The table below lists the electron affinity and ionisation energy of 11 films that contain tin, all calculated with PBE+D3 in VASP 6.6.1. As a preparation step, all crystal structures were relaxed with PBEsol.

| crystal | crystal structure | film | electron affinity (eV) | ionisation energy (eV) |
|---|---|---|---|---|
| GeSnO4(100) | Cmmm | 6.5 Å | 7.0 | 8.1 |
| Cu2SnS3(010) | Cc | 11.4 Å | 4.8 | 4.9 |
| BeSnP2(110) | – | 10 Å, P at the surface | 4.8 | 5.2 |
| Be5Sn5As4P6(110) | – | 10 Å, As at the surface | 4.6 | 4.9 |
| SnS2(001) | Fd-3m | 5.2 Å | 4.5 | 5.9 |
| SnGeSiC(11-20) | R3m | 7.5 Å | 4.3 | 4.5 |
| ZnSnTeC(11-20) | R3m | 7.6 Å | 4.3 | 4.8 |
| Be5Sn5Sb4P6(110) | – | 10 Å, Sb at the surface | 4.1 | 4.6 |
| GeSn(11-20) | P3m1 | 8.6 Å, H-capped | 3.9 | 4.5 |
| SiGe2Sn(11-20) | R3m | 8.2 Å, H-capped | 3.5 | 4.5 |
| SnC(110) | zinc blende | 8.9 Å, H-capped | 2.7 | 4.5 |

As a general pattern, the ionisation energy tends to be higher where the electron affinity is larger. Some crystals may not follow it. Looking closely, Cu2SnS3(010) and SnS2(001) do not fit the pattern. The electron affinity is 4.8 eV for Cu2SnS3(010) and 4.5 eV for SnS2(001), while the ionisation energy is 4.9 eV for Cu2SnS3(010) and 5.9 eV for SnS2(001), so the ionisation energy of Cu2SnS3(010) is lower. A quick scan shows that the electron affinity ranges from 2.7 eV for SnC(110) up to 7.0 eV for GeSnO4(100).